# Minimum direct gap and mean nearest-neighbour distance across single layers

The table lists the minimum direct gap and mean nearest-neighbour distance of 14 single layers, calculated with vdW-DF-cx in SIESTA.

| crystal | minimum direct gap (eV) | mean nearest-neighbour distance (Å) |
|---|---|---|
| LaI3 | 2.984 | 3.17 |
| InSbTe2Se | 0.937 | 2.92 |
| BiSbBr6 | 2.706 | 2.86 |
| MoTe2 | 1.109 | 2.74 |
| YBi2SbS6 | 1.579 | 2.70 |
| InSe | 1.761 | 2.67 |
| MoTeSe | 1.322 | 2.62 |
| ZrSn2S6 | 1.294 | 2.58 |
| HfS2 | 1.972 | 2.54 |
| MoTeS | 1.465 | 2.54 |
| As | 0.746 | 2.52 |
| ZrNCl | 2.093 | 2.34 |
| ZnCl2 | 4.526 | 2.31 |
| GeSn3O4 | 2.701 | 2.15 |

Comparing mean nearest-neighbour distance with minimum direct gap across the table reveals no clear trend. The largest minimum direct gap in the table belongs to ZnCl2 (4.526 eV). The smallest belongs to As (0.746 eV).